We calculated the band gaps of 7 crystals of space group Immm that contain selenium with LDA, using GPAW 26.7.0, and collected the results in the table below. All structures had been relaxed with PBEsol before these calculations. Mean atomic masses were taken from the formulas rather than calculated. Measured band gaps are usually larger than those calculated with LDA. Whether every one of these crystals can actually be made is beyond what these calculations show. Some exist only on paper.

| crystal | band gap (eV) | mean atomic mass (u) |
|---|---|---|
| ZnCd2TeSe2 | 0.000 | 95.96 |
| Hf2SeN2 | 1.779 | 92.79 |
| ZnPb2TeSe2 | 0.000 | 127.55 |
| Pb3TeSe2 | 0.146 | 151.19 |
| Ca2MgSe3 | 2.194 | 56.90 |
| Pb3SeS2 | 0.204 | 127.45 |
| MgPb2Se2S | 0.523 | 104.78 |

Crystals that contain tellurium (3 of them) average 0.049 eV in band gap, against 1.175 eV for the remainder. As a rule, a higher mean atomic mass comes with a smaller band gap here, with some exceptions. Pb3SeS2 and ZnCd2TeSe2 run the other way. The mean atomic mass of Pb3SeS2, at 127.45 u, is higher than the 95.96 u of ZnCd2TeSe2, yet the band gap of Pb3SeS2 is larger, at 0.204 eV against 0.000 eV.